**Results for point defects in crystals that contain nitrogen: maximum gap near the Fermi level and maximum atomic spin moment**

With GPAW 26.7.0, the maximum gap near the Fermi level and maximum atomic spin moment were computed at the LDA level for 14 point defects in crystals that contain nitrogen, which are collected in the following table. The crystal structures used here had been relaxed beforehand with PBE.

```
crystal,crystal structure,defect,max. gap near the Fermi level (eV),max. spin moment of an atom (μB)
ScGa2N3,P6_3mc,25% Cd,0.498,0.31
Ge3N4,P31c,"N interstitial, cell of 29 atoms",0.576,0.17
GaN,wurtzite,"Ga vacancy, +4.5% biaxial strain in the (0001) plane, cell of 35 atoms",0.832,0.24
Li4IN,R-3m,25% Ni,0.837,0.72
YAl2GaN4,P3m1,"N vacancy (next to 1 Al), cell of 31 atoms",0.941,0.09
AlGaB4N6,P3m1,"Pb-doped, cell of 48 atoms",1.078,0.17
Li3N,P6/mmm,"Li vacancy (2-fold site), +1% biaxial strain in the (0001) plane, cell of 31 atoms",1.101,0.14
Si5GeN8,I-4,"N vacancy (next to 1 Ge and 2 Si), cell of 27 atoms",1.310,0.16
AlGa2N3,P6_3mc,"Ga vacancy (site 2 of 2), cell of 35 atoms",1.666,0.27
AlBN2,P3m1,"Pb-doped, cell of 36 atoms",1.999,0.14
Ge2SiN4,I-42d,"Al-doped, cell of 28 atoms",2.358,0.03
Si2GeN4,I-42d,12.5% In,2.507,0.06
LiH2N,I-4,"Li vacancy (14-fold site), cell of 31 atoms",2.661,0.10
AlN,wurtzite,"Sn-doped, cell of 36 atoms",2.847,0.14
```

- The largest maximum atomic spin moment in the table is found for Li4IN with 25% Ni (0.72 μB), the smallest for Al-doped Ge2SiN4 (0.03 μB).
- The maximum atomic spin moment and the maximum gap near the Fermi level largely run in opposite directions: the larger the maximum gap near the Fermi level, the smaller the maximum atomic spin moment in most cases.
- One deviation is found for the Ga vacancy in AlGa2N3 and the N vacancy in YAl2GaN4. The maximum gap near the Fermi level is 1.666 eV for the Ga vacancy in AlGa2N3 and 0.941 eV for the N vacancy in YAl2GaN4, while the maximum atomic spin moment is 0.27 μB and 0.09 μB, so the maximum atomic spin moment of the Ga vacancy in AlGa2N3 is larger despite its larger maximum gap near the Fermi level.
- Averaged over the 3 crystals that contain lithium, the maximum atomic spin moment is 0.32 μB. For the other crystals the average is 0.16 μB.